Listed below are 10 crystals that contain yttrium together with their linear thermal expansion coefficient at 300 K, bulk modulus, mean nearest-neighbour distance and transverse speed of sound. These values were obtained from calculations with PBEsol performed in VASP.

```
crystal     structure  linear thermal expansion at 300 K (×10⁻⁶/K)  bulk modulus (GPa)  mean nearest-neighbour distance (Å)  transverse speed of sound (km/s)
Y2ZnCu        Heusler                                           13                  72                                3.009                             2.378
La3YAs4         Pm-3m                                           10                  73                                3.014                             2.678
Y2ZnHg        Heusler                                           12                  71                                3.121                             1.995
YRu3B2         P6/mmm                                            8                 242                                2.310                             3.592
LuYP2O8         I-4m2                                            5                 152                                1.669                             3.547
Y4P3S           Pm-3m                                            9                  96                                2.783                             3.744
YPdBi    half-Heusler                                           11                  88                                2.869                             2.127
Y3In2Ag         P-3m1                                           13                  68                                3.141                             1.892
YZrB4            Pmmm                                            5                 208                                2.080                             5.953
CsYS2            R-3m                                           14                  46                                2.917                             2.550
```

In most cases, a higher bulk modulus was accompanied by a smaller linear thermal expansion coefficient at 300 K. An exception to this tendency was YRu3B2: its bulk modulus was higher than that of LuYP2O8 (242 GPa against 152 GPa), yet its linear thermal expansion coefficient at 300 K was larger (8 ×10⁻⁶/K against 5 ×10⁻⁶/K).